Minimum direct gap, ionisation energy, electron affinity and mean nearest-neighbour distance of films with (11-20) faces

The data set covers 9 films with (11-20) faces. For each of them the table gives the minimum direct gap, ionisation energy, electron affinity and mean nearest-neighbour distance, calculated with PBE in Quantum ESPRESSO.

```json
[
  {"crystal": "GaInAsP(11-20)", "crystal structure": "R3m", "film": "4.1 Å", "minimum direct gap (eV)": 1.9, "ionisation energy (eV)": 5.346, "electron affinity (eV)": 3.63, "mean nearest-neighbour distance (Å)": 2.441},
  {"crystal": "AlGa2In2P5(11-20)", "crystal structure": "R3m", "film": "6.0 Å", "minimum direct gap (eV)": 0.8, "ionisation energy (eV)": 5.415, "electron affinity (eV)": 4.76, "mean nearest-neighbour distance (Å)": 2.416},
  {"crystal": "Al4AsP3(11-20)", "crystal structure": "R3m", "film": "9.8 Å", "minimum direct gap (eV)": 1.2, "ionisation energy (eV)": 5.558, "electron affinity (eV)": 4.62, "mean nearest-neighbour distance (Å)": 2.369},
  {"crystal": "InN(11-20)", "crystal structure": "wurtzite", "film": "3.6 Å", "minimum direct gap (eV)": 1.3, "ionisation energy (eV)": 5.449, "electron affinity (eV)": 4.40, "mean nearest-neighbour distance (Å)": 2.068},
  {"crystal": "Y2Al2SO5(11-20)", "crystal structure": "–", "film": "11 Å, S at the surface", "minimum direct gap (eV)": 3.3, "ionisation energy (eV)": 7.392, "electron affinity (eV)": 4.14, "mean nearest-neighbour distance (Å)": 1.996},
  {"crystal": "Na2TaNbO6(11-20)", "crystal structure": "R-3", "film": "11.1 Å", "minimum direct gap (eV)": 2.9, "ionisation energy (eV)": 6.404, "electron affinity (eV)": 3.60, "mean nearest-neighbour distance (Å)": 1.978},
  {"crystal": "Li2HfF6(11-20)", "crystal structure": "P-31m", "film": "10.1 Å", "minimum direct gap (eV)": 4.8, "ionisation energy (eV)": 7.606, "electron affinity (eV)": 2.83, "mean nearest-neighbour distance (Å)": 1.930},
  {"crystal": "InAlN2(11-20)", "crystal structure": "P3m1", "film": "5.0 Å", "minimum direct gap (eV)": 0.7, "ionisation energy (eV)": 5.091, "electron affinity (eV)": 4.43, "mean nearest-neighbour distance (Å)": 1.915},
  {"crystal": "LiBC(11-20)", "crystal structure": "P6_3/mmc", "film": "5.5 Å", "minimum direct gap (eV)": 0.8, "ionisation energy (eV)": 4.177, "electron affinity (eV)": 3.37, "mean nearest-neighbour distance (Å)": 1.707}
]
```

I find the highest ionisation energy for Li2HfF6(11-20) (7.606 eV) and the lowest ionisation energy for LiBC(11-20) (4.177 eV). As a rule, the ionisation energy is higher where the minimum direct gap is larger, though not in every case. Against this tendency, the ionisation energy of GaInAsP(11-20) (5.346 eV) is lower than that of Al4AsP3(11-20) (5.558 eV), although GaInAsP(11-20) has a larger minimum direct gap (1.9 eV against 1.2 eV).